## Calculated elastic constant C44, density, elastic constant C13 and shear modulus for crystals of three elements

We calculated elastic constant C44, density, elastic constant C13 and shear modulus for 9 crystals of three elements. The runs used MACE-MPA-0 in MACE. Results are in the table.

| crystal | C44 (GPa) | density (g/cm³) | C13 (GPa) | shear modulus (GPa) |
|---|---|---|---|---|
| AlInSe3 (R-3c) | 14.4 | 5.357 | 27.38 | 11.95 |
| Mg2HgS3 (P6_3mc) | 14.5 | 3.895 | 36.02 | 17.25 |
| Al7Co4Cu3 (P3m1) | 55.0 | 5.608 | 92.34 | 51.52 |
| Mn2Ni3Au3 (P-4m2) | 70.9 | 12.598 | 120.30 | 52.35 |
| SrNb3C6 (R3m) | 30.1 | 5.719 | 97.25 | 53.43 |
| Al2Ni7Si2 (P-6m2) | 56.7 | 6.532 | 75.94 | 62.63 |
| Hf3W2N5 (R-3m) | 139.5 | 14.492 | 219.18 | 95.04 |
| FeCoNi2 (P4/mmm) | 128.5 | 8.593 | 147.06 | 97.97 |
| InAlN2 (P4/mmm) | 157.0 | 6.435 | 159.11 | 124.93 |

Crystals with a higher shear modulus mostly have a higher elastic constant C44 as well. Compare SrNb3C6 and Al7Co4Cu3. Shear modulus: 53.43 GPa and 51.52 GPa. Elastic constant C44: 30.1 GPa and 55.0 GPa. So SrNb3C6 has the higher shear modulus but the lower elastic constant C44. The shear modulus ranges from 11.95 GPa for AlInSe3 to 124.93 GPa for InAlN2.